# Computed density and bulk modulus for crystals that contain chlorine

The 7 crystals that contain chlorine in the table below were calculated with optB88-vdW in SIESTA 5.4.2, and for each we give the density and bulk modulus.

```json
[
  {"crystal": "ZrHfCl8", "structure": "P2", "density (g/cm³)": 3.4, "bulk modulus (GPa)": 17},
  {"crystal": "LiBiCl4", "structure": "C2/m", "density (g/cm³)": 4.0, "bulk modulus (GPa)": 24},
  {"crystal": "RbZnCl3", "structure": "P6_3/mmc", "density (g/cm³)": 3.3, "bulk modulus (GPa)": 24},
  {"crystal": "AgBiCl4", "structure": "C2/m", "density (g/cm³)": 4.8, "bulk modulus (GPa)": 26},
  {"crystal": "CoCl2", "structure": "CdI2 type", "density (g/cm³)": 3.5, "bulk modulus (GPa)": 28},
  {"crystal": "KHgCl3", "structure": "cubic perovskite", "density (g/cm³)": 3.8, "bulk modulus (GPa)": 34},
  {"crystal": "AlClO", "structure": "Pmmn", "density (g/cm³)": 2.9, "bulk modulus (GPa)": 53}
]
```

The density and the bulk modulus do not appear to be related in any systematic way here. The bulk modulus is highest for AlClO (53 GPa) and lowest for ZrHfCl8 (17 GPa).